Using r2SCAN+D3(BJ)-ATM in the unnamed plane-wave code, we obtain the lattice parameter c and lattice parameter b of 8 crystals of space group P-1 that contain sulfur. The table below lists the results. The column for mean atomic mass comes from the formula alone and not from the calculations.

| crystal | mean atomic mass (u) | c (Å) | b (Å) |
|---|---|---|---|
| TeH2C6S2I2 | 40 | 9.594 | 8.17 |
| H2SeC6S2I2 | 36 | 8.914 | 8.41 |
| H2C6S2I2O | 31 | 9.792 | 7.55 |
| As2H2C9S2Cl2 | 23 | 9.905 | 8.63 |
| H2C7S6 | 19 | 12.265 | 6.42 |
| C4S3N5 | 18 | 9.951 | 8.43 |
| H5C9SClO | 12 | 11.231 | 8.79 |
| H16C11S2 | 7 | 14.165 | 6.32 |

Where the mean atomic mass is higher, the lattice parameter c is mostly smaller. The tendency does not hold for TeH2C6S2I2 and H2SeC6S2I2. With 40 u against 36 u, TeH2C6S2I2 has the higher mean atomic mass, yet its lattice parameter c is larger: 9.594 Å against 8.914 Å.

For the crystals that contain iodine, 3 in number, the mean lattice parameter c is 9.433 Å, while the remaining crystals average 11.503 Å. H16C11S2 has the largest lattice parameter c in the table, 14.165 Å, and H2SeC6S2I2 has the smallest, 8.914 Å.